### Table of effective electron mass and minimum direct gap: crystals that contain tin

We ran mBJ calculations in VASP 6.6.1 for 11 crystals that contain tin, and the table shows the resulting effective electron mass and minimum direct gap. The structures used here were relaxed beforehand with HSE06. Keep in mind that the mean atomic mass comes from the chemical formula, not from the calculations.

```
crystal             electron mass (mₑ)  mean atomic mass (u)  minimum direct gap (eV)
Ba3Ti2SnO9 (P-3m1)                1.76                 51.36                     3.45
Li8TiSnO8 (Amm2)                  1.00                 19.45                     5.36
Li8ZrSnO8 (Amm2)                  0.89                 21.86                     5.18
Li8SiSnO8 (Amm2)                  0.84                 18.35                     5.35
Li8SnPbO8 (Amm2)                  0.82                 28.30                     3.49
Li8GeSnO8 (Amm2)                  0.78                 20.83                     5.28
GeSnS4 (I-4)                      0.67                 53.26                     3.22
CaSn2PbO6 (P4/mmm)                0.30                 58.07                     3.16
SrCaSn2O6 (P4/mmm)                0.27                 46.11                     3.19
MgAg2SnSe4 (I-42m)                0.21                 84.33                     0.97
Cd2Sn2AsP3 (C2)                   0.09                 78.76                     0.99
```

Crystals with a larger minimum direct gap tend to have a lower mean atomic mass, though not in every case. One exception is Ba3Ti2SnO9. Its minimum direct gap is larger than that of SrCaSn2O6 (3.45 eV against 3.19 eV), yet its mean atomic mass is higher (51.36 u against 46.11 u).